### Comparing elastic constant C11, maximum zone-centre phonon frequency without LO shift and bulk modulus in crystals that contain manganese

The table below lists the elastic constant C11, maximum zone-centre phonon frequency without LO shift and bulk modulus of 10 crystals that contain manganese. All values were calculated with SevenNet-0 in SevenNet.

```
crystal    structure  C11 (GPa)  max. phonon at Γ, no LO shift (cm⁻¹)  bulk modulus (GPa)
MnFe4W        P6_3mc      305.0                                 398.5               190.8
MnZnCrAl9      P-6m2      166.9                                 365.2                98.0
Nb2Mn          P-3m1      173.6                                 204.1               151.1
MnFe3Co2       P-3m1      241.4                                 252.8                84.1
LuMnCoSi2      I-4m2      198.3                                 373.8               145.6
Mn2FeNi9      P4/mmm      230.9                                 289.9               175.0
TaNbMn4        F-43m      232.9                                 280.1               197.9
Mn6GaCdC2     P4/mmm      176.2                                 605.6               124.5
MnInAsSe         R3m       74.1                                 200.0                47.3
MnZnS2           R3m       94.3                                 298.8                64.0
```

The bulk modulus and the elastic constant C11 tend to go together here. In most cases, a crystal whose bulk modulus is higher also has an elastic constant C11 that is higher, although there can be exceptions. We can see an exception when we compare Nb2Mn with MnFe3Co2. Nb2Mn has the higher bulk modulus (151.1 GPa against 84.1 GPa), and yet its elastic constant C11 of 173.6 GPa is lower than the 241.4 GPa of MnFe3Co2.